## Formation energy, maximum atomic spin moment and volume per atom of crystals of space group Pmc2_1 that contain germanium

Calculated formation energy, maximum atomic spin moment and volume per atom for 9 crystals of space group Pmc2_1 that contain germanium. Method PBE, program VASP.

| crystal | formation energy (eV/atom) | max. spin moment of an atom (μB) | volume per atom (Å³) |
|---|---|---|---|
| Ba2Mn3Ge | 0.222 | 3.45 | 27.8 |
| Co2MoGe3 | -0.124 | 0.41 | 14.2 |
| MgMn4Ge | 0.127 | 2.89 | 13.8 |
| GaFeNi3Ge3 | -0.259 | 1.20 | 13.7 |
| GaNi4Ge3 | -0.306 | 0.00 | 13.7 |
| FeNiGe2 | -0.177 | 1.20 | 13.6 |
| Mn2Co2SiGe | -0.312 | 3.09 | 12.5 |
| Mn2Ni2SiGe | -0.360 | 2.90 | 12.5 |
| AlNi4Ge | -0.415 | 0.00 | 11.7 |

Range of volume per atom: from 11.7 Å³ for AlNi4Ge to 27.8 Å³ for Ba2Mn3Ge. Crystals with a larger volume per atom mostly have a higher formation energy as well. GaNi4Ge3 and FeNiGe2 go against the trend. Volume per atom: 13.7 Å³ and 13.6 Å³. Formation energy: -0.306 eV/atom and -0.177 eV/atom, so the formation energy of GaNi4Ge3 is lower. The volume per atom of MgMn4Ge (13.8 Å³) is close to that of FeNiGe2 (13.6 Å³), but their formation energy values are 0.127 eV/atom and -0.177 eV/atom. Expect densities slightly below measured values, since PBE usually gives slightly larger volumes.